Table of surface energy, work function and mean nearest-neighbour distance for films with (010) faces that contain gallium

Calculations with PBEsol in GPAW gave the surface energy, work function and mean nearest-neighbour distance of 8 films with (010) faces that contain gallium, which are collected in this table.

| crystal | crystal structure | film | surface energy (J/m²) | work function (eV) | mean nearest-neighbour distance (Å) |
|---|---|---|---|---|---|
| AlGa(010) | Cm | 7.4 Å | 0.86 | 4.2 | 2.785 |
| GaIn2BiSb2(010) | Imm2 | 6.9 Å | 0.47 | 4.5 | 2.766 |
| Al3Ga2(010) | Immm | 4.1 Å | 0.94 | 4.4 | 2.751 |
| Mn2GaB(010) | Pmn2_1 | 19.4 Å | 1.75 | 4.5 | 2.106 |
| Ga(010) | Cmce | 19.1 Å | 1.03 | 4.7 | 2.565 |
| ZrGa2(010) | Cmmm | 12.8 Å | 1.38 | 4.0 | 2.774 |
| Ca2GaSb(010) | Amm2 | 9.2 Å | 0.86 | 3.5 | 2.924 |
| GaIn2Sb3(010) | Imm2 | 6.8 Å | 0.51 | 4.5 | 2.733 |

Crystals with a larger mean nearest-neighbour distance mostly had a smaller work function. One counterexample was AlGa(010), whose mean nearest-neighbour distance of 2.785 Å was larger than that of ZrGa2(010), at 2.774 Å. Its work function, 4.2 eV, was nevertheless larger than the 4.0 eV found for ZrGa2(010). The work function ranged from 3.5 eV for Ca2GaSb(010) to 4.7 eV for Ga(010).